In this exercise we work with 8 point defects in crystals that contain oxygen, whose maximum atomic spin moment and gap between filled and empty levels were computed at the PBE+U level in VASP. Before these calculations, all structures were relaxed with a different method, r2SCAN.

```
crystal     crystal structure                             defect  max. spin moment of an atom (μB)  gap between filled and empty levels (eV)
CaMo2PbO8                 I-4                           12.5% Cl                              0.88                                       1.5
KCrO2                    C2/m   H interstitial, cell of 33 atoms                              3.66                                       1.7
MgTiO3                   C2/m       Ti vacancy, cell of 29 atoms                              0.95                                       0.0
MnHO2                  P2_1/c         Cl-doped, cell of 32 atoms                              4.54                                       0.0
YAlO3                     R32         Ge-doped, cell of 40 atoms                              0.31                                       0.2
TiO2                   P6_422                            16.7% F                              0.50                                       0.7
ZrTi3O8                    Pm  Ti interstitial, cell of 25 atoms                              0.94                                       0.6
Mg3Zn2CdO6               P31m         Cu-doped, cell of 36 atoms                              0.58                                       0.0
```

If the crystals are sorted by maximum atomic spin moment, the gap between filled and empty levels column does not follow in any clear way.